Crystals of four elements: Young's modulus, effective electron mass and maximum zone-centre phonon frequency without LO shift

This table covers 16 crystals of four elements. Its columns give the Young's modulus, effective electron mass and maximum zone-centre phonon frequency without LO shift. The numbers come from LDA calculations run in SIESTA 5.4.2. The mean atomic mass is not a calculated result. It follows directly from the chemical formula.

```
crystal     structure  Young's modulus (GPa)  electron mass (mₑ)  max. phonon at Γ, no LO shift (cm⁻¹)  mean atomic mass (u)
AlB2PN2            Cm                    145               0.563                                  1405                    18
WMoTe2Se2       P-6m2                    102               0.701                                   337                   115
Sr2ZrSnO6        C2/m                    193               0.486                                   791                    48
Na2MgZnAs2      P-4m2                     67               0.070                                   322                    48
Ga4TeSeS2        P3m1                     60               0.110                                   339                    69
ZnCdHgS3         P3m1                     44               0.082                                   352                    79
Mg4HfSiO8       F-43m                    202               0.387                                   863                    31
LiAl2AgTe4        I-4                     41               0.181                                   344                    85
MgCdHgS3         P3m1                     44               0.105                                   360                    72
MgCdHgTe3        P3m1                     35               0.045                                   266                   120
MgZnSn2O6          R3                    190               0.223                                   631                    42
LiIn3P2Te2      P-4m2                     44               0.089                                   378                    84
MgGa4CdO8       F-43m                    178               0.245                                   753                    39
LiAl2AgSe4        I-4                     47               0.178                                   378                    61
AlSiPS           P3m1                     57               0.447                                   537                    30
Mg2ZnCdO4        R-3m                    243               0.272                                   633                    36
```

Which crystal has the highest Young's modulus? The answer is Mg2ZnCdO4, with 243 GPa. The lowest Young's modulus is found for MgCdHgTe3, with 35 GPa. The mean atomic mass and the Young's modulus tend to move in opposite directions. Where the mean atomic mass is higher, the Young's modulus is usually lower. A few crystals may not follow this. Here is one exception. The mean atomic mass of Sr2ZrSnO6 is 48 u, and that of AlSiPS is 30 u. So Sr2ZrSnO6 has the higher mean atomic mass. But the Young's modulus of Sr2ZrSnO6 is higher: 193 GPa, compared with 57 GPa for AlSiPS. Take the 5 crystals that contain oxygen. Their Young's modulus averages 201 GPa. The other crystals average 62 GPa.